Computed densities of states near the Fermi level in crystals of four elements

For 9 crystals of four elements, the densities of states near the Fermi level were calculated with PBEsol, using FLEUR. The values are collected below. These values rest on structures relaxed earlier with PBE. The mean atomic mass is read off the formula, so it does not depend on the calculations.

```
crystal,structure,mean atomic mass (u),DOS within 0.2 eV of the Fermi level (states/eV per atom)
Sc2AlGaAs4,P4/mmm,60.8,0.35
GaIn4As4P,I4mm,86.0,0.57
Ba2VSiO6,P4/mmm,45.0,0.27
TiWCN,P3m1,64.4,0.34
CdAu2Pt2Ge,P-6m2,161.5,0.40
ScRe5Sn2C2,I4/mmm,123.7,0.87
NiPt3Si3Ge,Pm,100.1,0.31
VBiN2F2,Cmmm,54.3,0.44
Sr2MnCoO6,Fm-3m,38.5,0.72
```

Sorted by density of states near the Fermi level, the crystals show no clear pattern in their mean atomic masses. No crystal here has a density of states near the Fermi level above that of ScRe5Sn2C2, which is 0.87 states/eV per atom, and none has one below that of Ba2VSiO6, which is 0.27 states/eV per atom.